Table of maximum shift of a host atom, outward shift of the neighbours and defect formation energy: tin vacancies

We calculated the maximum shift of a host atom, outward shift of the neighbours and defect formation energy of 13 tin vacancies with PET-OMat-S in UPET and give the results in the table.

```
crystal	crystal structure	defect	max. shift of a host atom (Å)	mean outward shift of neighbours (Å)	defect formation energy (eV)
Si5Sn3	Cmm2	Sn vacancy (next to 3 Si and 1 Sn), cell of 31 atoms	0.8	-0.5	2.24
Si4SnC5	R3m	Sn vacancy, cell of 39 atoms	0.2	0.0	3.82
Si2GeSn3N8	Imm2	Sn vacancy (6-fold site), cell of 27 atoms	0.1	0.1	6.26
Mg6HgSn	P4/mmm	Sn vacancy, cell of 31 atoms	0.0	0.0	1.29
Co3Sn2S2	R-3m	Sn vacancy (8-fold site), cell of 27 atoms	0.1	0.1	1.68
LiScSn	half-Heusler	Sn vacancy, cell of 23 atoms	0.3	-0.3	3.28
Ti5Sn3	P6_3/mcm	Sn vacancy, cell of 31 atoms	0.4	-0.1	3.27
SiSnC2	P3m1	Sn vacancy (site 1 of 2), cell of 31 atoms	0.2	0.1	5.04
Sr2SnS4	Ama2	Sn vacancy, cell of 27 atoms	2.7	-0.6	3.31
SnTe	rock salt	Sn vacancy, cell of 31 atoms	0.1	0.0	0.02
Zn2SiSnO6	R3	Sn vacancy, cell of 39 atoms	2.7	0.0	8.26
Ge3Sn	R3m	Sn vacancy, cell of 27 atoms	0.6	-0.5	1.99
PtSn2	fluorite	Sn vacancy, cell of 23 atoms	0.2	0.1	0.73
```

The maximum shift of a host atom and the outward shift of the neighbours tend to run against each other. A larger maximum shift of a host atom usually comes with a smaller outward shift of the neighbours. This does not hold for the Sn vacancy in SiSnC2 against the Sn vacancy in Mg6HgSn. With 0.2 Å its maximum shift of a host atom is larger than the 0.0 Å of the Sn vacancy in Mg6HgSn, but its outward shift of the neighbours is larger: 0.1 Å compared with 0.0 Å. The same holds for the Sn vacancy in Zn2SiSnO6 against the Sn vacancy in LiScSn. With 2.7 Å, the maximum shift of a host atom of the Sn vacancy in Zn2SiSnO6 is larger than that of the Sn vacancy in LiScSn (0.3 Å), and still the outward shift of the neighbours of the Sn vacancy in Zn2SiSnO6, 0.0 Å, is larger than that of the Sn vacancy in LiScSn, −0.3 Å. All defects here are neutral. Their energies refer to atoms exchanged with the pure elements.